### Table of elastic constant C33 and shear modulus for crystals of three elements

The elastic constant C33 and shear modulus given here for 14 crystals of three elements are results of SevenNet-0 calculations run in SevenNet 0.13.0.

| crystal | structure | C33 (GPa) | shear modulus (GPa) |
|---|---|---|---|
| Sc2AlN3 | P-3m1 | 424.98 | 105.72 |
| Ta6CN2 | P312 | 388.49 | 79.45 |
| InBN2 | P-4m2 | 303.74 | 58.03 |
| AlCo3Cu4 | P3m1 | 259.59 | 41.27 |
| ZrHf2N2 | R3m | 228.57 | 53.55 |
| Mn3Al3Co2 | P-6m2 | 212.87 | 38.16 |
| CuIrO3 | R-3c | 210.81 | 36.19 |
| CoNi2Ge6 | P-3m1 | 135.44 | 18.05 |
| Ca4OF6 | P4_2/nmc | 129.54 | 35.74 |
| ThK2F6 | P-62m | 114.28 | 17.35 |
| Li2SnF6 | P-31m | 98.87 | 33.52 |
| Mg4Ta2Se9 | P-3c1 | 75.19 | 14.44 |
| Cd2TeS | P3m1 | 61.99 | 10.25 |
| Mg6GaSn | P4/mmm | 53.21 | 7.53 |

Most crystals with a higher shear modulus also show a higher elastic constant C33. An exception appears when ZrHf2N2 is compared with AlCo3Cu4. With a shear modulus of 53.55 GPa against 41.27 GPa, ZrHf2N2 has the higher shear modulus, while its elastic constant C33 (228.57 GPa) is lower than that of AlCo3Cu4 (259.59 GPa). Sc2AlN3 has the highest elastic constant C33 in the set, 424.98 GPa, while Mg6GaSn has the lowest elastic constant C33, 53.21 GPa.